Distance to the site's neighbours, change in volume per atom and density of states near the Fermi level for a set of point defects in crystals that contain oxygen

This entry collects calculated values of the distance to the site's neighbours, change in volume per atom and density of states near the Fermi level for 11 point defects in crystals that contain oxygen. All calculations were carried out in VASP 6.6.1 at the LDA level.

<table>
<tr><th>crystal</th><th>crystal structure</th><th>defect</th><th>mean distance to neighbours (Å)</th><th>change in volume (%)</th><th>DOS within 0.4 eV of the Fermi level (states/eV per atom)</th></tr>
<tr><td>VO2</td><td>rutile</td><td>12.5% W</td><td>1.93</td><td>2.4</td><td>0.67</td></tr>
<tr><td>CuO</td><td>P4_2/mmc</td><td>Cl-doped, cell of 32 atoms</td><td>2.18</td><td>3.7</td><td>0.57</td></tr>
<tr><td>BaNbO3</td><td>P6_3/mmc</td><td>La-doped, cell of 30 atoms</td><td>2.89</td><td>-0.9</td><td>0.23</td></tr>
<tr><td>RuO2</td><td>rutile</td><td>25% Co</td><td>1.88</td><td>-4.5</td><td>0.59</td></tr>
<tr><td>Sr2Cu3Cl2O4</td><td>I4/mmm</td><td>Br-doped, cell of 33 atoms</td><td>3.07</td><td>1.4</td><td>0.29</td></tr>
<tr><td>IrRu3O8</td><td>P2/m</td><td>12.5% N</td><td>1.90</td><td>0.3</td><td>0.57</td></tr>
<tr><td>Ba2TaFeO6</td><td>P4/mmm</td><td>4.17% H</td><td>2.05</td><td>-0.1</td><td>0.28</td></tr>
<tr><td>LiInO</td><td>P4/mmm</td><td>25% Mg, −1.5% biaxial strain in the (001) plane</td><td>2.03</td><td>4.4</td><td>0.15</td></tr>
<tr><td>TiVO4</td><td>Pmn2_1</td><td>12.5% Cl</td><td>2.41</td><td>9.0</td><td>0.41</td></tr>
<tr><td>HfMoCO</td><td>P3m1</td><td>25% Nb</td><td>2.27</td><td>-1.0</td><td>0.41</td></tr>
<tr><td>ZnCuO2</td><td>P-4m2</td><td>25% Ga, +1% biaxial strain in the (001) plane</td><td>1.86</td><td>0.7</td><td>0.52</td></tr>
</table>

Within this table, the change in volume per atom and the distance to the site's neighbours show no clear relation to each other. The largest change in volume per atom in the table belongs to TiVO4 with 12.5% Cl (9.0 %), the smallest to RuO2 with 25% Co (-4.5 %).